The table lists the volume per atom and isotopically pure lattice thermal conductivity at 300 K of 10 crystals of three elements, calculated with PET-OMat-S in UPET.

| crystal | volume per atom (Å³) | lattice thermal conductivity at 300 K, single isotopes (W/(m K)) |
|---|---|---|
| SrMg2Bi2 (P-3m1) | 32.89 | 3.4 |
| K2PdC2 (P-3m1) | 24.68 | 5.2 |
| CsCaF3 (cubic perovskite) | 19.24 | 2.7 |
| KYO2 (R-3m) | 16.40 | 7.3 |
| LiNbS2 (P6_3/mmc) | 16.04 | 12.2 |
| Al2In3N5 (R3m) | 13.82 | 43.1 |
| Hf3SnO8 (Immm) | 12.70 | 17.0 |
| MgZnO2 (P-6m2) | 11.61 | 24.6 |
| GaCuO2 (R-3m) | 11.38 | 18.6 |
| HfGeO4 (Pmn2_1) | 11.22 | 10.4 |

The isotopically pure lattice thermal conductivity at 300 K of Al2In3N5, 43.1 W/(m K), is the maximum of the set. The minimum, 2.7 W/(m K), belongs to CsCaF3. In most cases the isotopically pure lattice thermal conductivity at 300 K is lower where the volume per atom is larger. For Al2In3N5 and HfGeO4 the trend does not hold: Al2In3N5 has the larger volume per atom (13.82 Å³, 11.22 Å³ for HfGeO4), and its isotopically pure lattice thermal conductivity at 300 K of 43.1 W/(m K) is higher than the 10.4 W/(m K) of HfGeO4.